## Calculated band gaps of crystals that contain gallium

I calculated the band gaps of 7 crystals that contain gallium with GLLB-SC, using GPAW, and collected the results in the table below. Before these calculations, the crystal structures were relaxed with PBEsol. The mean atomic mass is not a result of the calculations. It follows directly from each formula.

| crystal | structure | band gap (eV) | mean atomic mass (u) |
|---|---|---|---|
| Sc2Al2GaInN6 | C2 | 3.72 | 34 |
| MgAlGaO4 | Imma | 6.95 | 26 |
| GaBP2 | P3m1 | 0.72 | 36 |
| NaGaO2 | R-3m | 6.03 | 31 |
| GaInN2 | P-4m2 | 1.09 | 53 |
| GaAl3As4 | Amm2 | 1.93 | 56 |
| AlGa3P4 | I-42m | 2.61 | 45 |

The mean atomic mass and the band gap tend to run against each other: where the mean atomic mass is higher, the band gap is mostly smaller. Against this tendency, the band gap of GaAl3As4 (1.93 eV) is larger than that of GaBP2 (0.72 eV), although GaAl3As4 has a higher mean atomic mass (56 u against 36 u).